Mean nearest-neighbour distance and work function for films with (10-10) faces that contain platinum

For 6 films with (10-10) faces that contain platinum I ran PBEsol calculations in Quantum ESPRESSO. The table gives the resulting mean nearest-neighbour distance and work function.

| crystal | crystal structure | film | mean nearest-neighbour distance (Å) | work function (eV) |
|---|---|---|---|---|
| Na2Pt(10-10) | P6_3/mmc | 8.5 Å | 2.7547 | 2.28 |
| LaInPt(10-10) | P-62m | 6.6 Å | 2.8447 | 2.75 |
| MgScPtSi(10-10) | P6_3mc | 3.7 Å | 2.4514 | 2.99 |
| Al3Pt2(10-10) | P-3m1 | 7.3 Å | 2.4670 | 4.66 |
| CrPtTe2(10-10) | P-3m1 | 10.9 Å | 2.7193 | 4.67 |
| Pt2Si(10-10) | P-62m | 22.5 Å | 2.4034 | 5.23 |

A larger mean nearest-neighbour distance tends to go with a smaller work function, though not in every case. One exception: CrPtTe2(10-10) has a larger mean nearest-neighbour distance than MgScPtSi(10-10), 2.7193 Å against 2.4514 Å, but its work function is larger, 4.67 eV against 2.99 eV. The mean nearest-neighbour distance is largest for LaInPt(10-10), with 2.8447 Å, and smallest for Pt2Si(10-10), with 2.4034 Å.